### Distance to the site's neighbours and change in volume per atom of point defects in crystals that contain vanadium

The distance to the site's neighbours and change in volume per atom in this table were calculated for 10 point defects in crystals that contain vanadium with PBEsol. The calculations were run in VASP.

```
crystal	crystal structure	defect	mean distance to neighbours (Å)	change in volume (%)
Mg2VBr6	P-31m	Cd-doped, cell of 27 atoms	2.74	1.24
VAl3	I4/mmm	20% Fe	2.71	-0.93
V4Zn5	I4/mmm	6.67% In	2.70	2.08
TaV2	I4_1/amd	6.25% Hf, −1.5% biaxial strain in the (001) plane	2.59	1.47
VMn	CsCl type	In-doped, cell of 32 atoms	2.57	1.88
TiVCN	R3m	14.3% O	2.18	0.50
Ta2VO6	P4_2/mnm	Cr-doped, cell of 36 atoms	2.02	-0.61
KNaVF6	F-43m	Ta-doped, cell of 36 atoms	1.91	3.38
VPbO3	P4mm	N-doped, cell of 30 atoms	1.65	-1.51
VPO5	C2/m	Si-doped, cell of 28 atoms	1.64	2.15
```

In this table, the change in volume per atom and the distance to the site's neighbours show no clear relation to each other. For the 3 crystals in the table that contain oxygen, the mean change in volume per atom comes to 0.01 %. The remaining crystals have a mean of 1.37 %. The change in volume per atom is largest for Ta-doped KNaVF6 and smallest for N-doped VPbO3, with values of 3.38 % and -1.51 %.